Listed below are the Fermi velocity, minimum optical phonon frequency and maximum zone-centre phonon frequency without LO shift of 9 crystals of space group I4/mmm that contain tin, as obtained from calculations at the PBEsol level with VASP.

| crystal | mean Fermi velocity (×10⁵ m/s) | min. optical phonon at Γ (cm⁻¹) | max. phonon at Γ, no LO shift (cm⁻¹) |
|---|---|---|---|
| In3Sn | 11.99 | 49.69 | 111.51 |
| AgSn3 | 10.21 | 43.75 | 125.06 |
| Au3Sn | 8.95 | 64.22 | 127.44 |
| Au2Sn | 11.41 | 74.36 | 135.51 |
| Sn | 15.46 | 34.89 | 197.19 |
| Zr3Sn | 3.23 | 127.24 | 200.23 |
| MoSn2 | 3.18 | 151.56 | 217.41 |
| Al3Sn | 13.24 | 118.31 | 252.74 |
| V2Sn | 3.27 | 180.11 | 275.88 |

For most pairs of crystals in the table, the one with the higher minimum optical phonon frequency has the lower Fermi velocity. One departure from the trend concerns Al3Sn and AgSn3. With 118.31 cm⁻¹ against 43.75 cm⁻¹, Al3Sn has the higher minimum optical phonon frequency, but its Fermi velocity (13.24 ×10⁵ m/s) is higher than that of AgSn3 (10.21 ×10⁵ m/s). The Fermi velocity ranges from 3.18 ×10⁵ m/s for MoSn2 to 15.46 ×10⁵ m/s for Sn.